Listed below are 14 elemental crystals with their density and volume per atom, all calculated in the unnamed code with PBE.

```json
[
  {"crystal": "K", "structure": "Immm", "density (g/cm³)": 0.88, "volume per atom (Å³)": 73.6},
  {"crystal": "Be", "structure": "P4_322", "density (g/cm³)": 1.51, "volume per atom (Å³)": 9.9},
  {"crystal": "Mg", "structure": "I4/mmm", "density (g/cm³)": 1.77, "volume per atom (Å³)": 22.8},
  {"crystal": "P", "structure": "P6_422", "density (g/cm³)": 2.56, "volume per atom (Å³)": 20.1},
  {"crystal": "C", "structure": "P23", "density (g/cm³)": 2.71, "volume per atom (Å³)": 7.4},
  {"crystal": "P", "structure": "P4_132", "density (g/cm³)": 3.14, "volume per atom (Å³)": 16.4},
  {"crystal": "Se", "structure": "P4/mmm", "density (g/cm³)": 4.34, "volume per atom (Å³)": 30.2},
  {"crystal": "V", "structure": "fcc", "density (g/cm³)": 6.09, "volume per atom (Å³)": 13.9},
  {"crystal": "Ge", "structure": "fcc", "density (g/cm³)": 6.17, "volume per atom (Å³)": 19.5},
  {"crystal": "Gd", "structure": "fcc", "density (g/cm³)": 7.93, "volume per atom (Å³)": 32.9},
  {"crystal": "Cd", "structure": "P-6m2", "density (g/cm³)": 8.13, "volume per atom (Å³)": 23.0},
  {"crystal": "Hg", "structure": "P6_222", "density (g/cm³)": 9.17, "volume per atom (Å³)": 36.3},
  {"crystal": "Hg", "structure": "bcc", "density (g/cm³)": 11.44, "volume per atom (Å³)": 29.1},
  {"crystal": "Pt", "structure": "Fmm2", "density (g/cm³)": 17.58, "volume per atom (Å³)": 18.4}
]
```

- Of the crystals listed, Pt has the highest density, at 17.58 g/cm³, and K the lowest, at 0.88 g/cm³.
- The volume per atom and the density vary here without a clear connection.
- Density is the mean atomic mass divided by the volume per atom. With the mass in u and the volume in Å³, multiplying by 1.6605 gives g/cm³.

With PBE, calculated volumes tend to be slightly too large and densities correspondingly slightly too low.